**Effective hole mass and mean nearest-neighbour distance computed for a set of sheets that contain sulfur**

This table gives computed effective hole mass and mean nearest-neighbour distance for 7 sheets that contain sulfur. The calculations used rev-vdW-DF2 as implemented in VASP.

<table>
<tr><th>crystal</th><th>form</th><th>hole mass (mₑ)</th><th>mean nearest-neighbour distance (Å)</th></tr>
<tr><td>PdPtSe2S2</td><td>2 layers</td><td>1.2</td><td>2.306</td></tr>
<tr><td>Ge2SeS</td><td>single layer</td><td>0.3</td><td>2.468</td></tr>
<tr><td>WMoSe3S</td><td>single layer</td><td>0.6</td><td>2.477</td></tr>
<tr><td>Ge6Sn2Se5S3</td><td>single layer</td><td>0.3</td><td>2.533</td></tr>
<tr><td>ZrS2</td><td>2 layers</td><td>0.3</td><td>2.566</td></tr>
<tr><td>PbSnS2</td><td>3 layers</td><td>0.4</td><td>2.674</td></tr>
<tr><td>GeSb2Te2S2</td><td>single layer</td><td>0.7</td><td>2.829</td></tr>
</table>

Knowing the mean nearest-neighbour distance of a crystal here does not indicate its effective hole mass in any clear way.